Point defects in crystals that contain titanium: distance to the site's neighbours, change in volume per atom and density of states near the Fermi level

Below are 11 point defects in crystals that contain titanium. For each one, the table gives distance to the site's neighbours, change in volume per atom and density of states near the Fermi level. The values come from rev-vdW-DF2 calculations in VASP.

| crystal | crystal structure | defect | mean distance to neighbours (Å) | change in volume (%) | DOS within 0.4 eV of the Fermi level (states/eV per atom) |
|---|---|---|---|---|---|
| TiPtS4 | P-3m1 | N-doped, cell of 24 atoms | 1.94 | -3.490 | 0.169 |
| HfTiSe4 | P-3m1 | Al-doped, cell of 24 atoms | 2.58 | -1.263 | 0.275 |
| TiSe2 | CdI2 type | S-doped, cell of 27 atoms | 2.42 | -0.593 | 0.365 |
| TiTeSe | P-6m2 | 12.5% Nb | 2.62 | 0.027 | 0.733 |
| TiMoS4 | R3m | As-doped, cell of 24 atoms | 2.63 | 0.107 | 0.336 |
| TiWSe4 | P-6m2 | Nb-doped, cell of 24 atoms | 2.60 | 0.744 | 0.458 |
| TiMoSe4 | P-6m2 | Ta-doped, cell of 24 atoms | 2.59 | 0.767 | 0.467 |
| TiMoTe2S2 | P3m1 | In-doped, cell of 24 atoms | 2.53 | 2.015 | 0.369 |
| TiMo3Te6Se2 | P3m1 | 11.1% Sb | 3.02 | 2.949 | 0.470 |
| Ti | hcp | 5.56% Sr | 3.05 | 5.184 | 1.342 |
| TiCl3 | R-3 | 12.5% Sn | 2.73 | 5.404 | 0.542 |

Crystals with a higher density of states near the Fermi level mostly have a larger distance to the site's neighbours as well. The tendency does not hold for Ta-doped TiMoSe4 and As-doped TiMoS4. The density of states near the Fermi level is 0.467 states/eV per atom for Ta-doped TiMoSe4 and 0.336 states/eV per atom for As-doped TiMoS4. The distance to the site's neighbours is 2.59 Å for Ta-doped TiMoSe4 and 2.63 Å for As-doped TiMoS4, so smaller for Ta-doped TiMoSe4.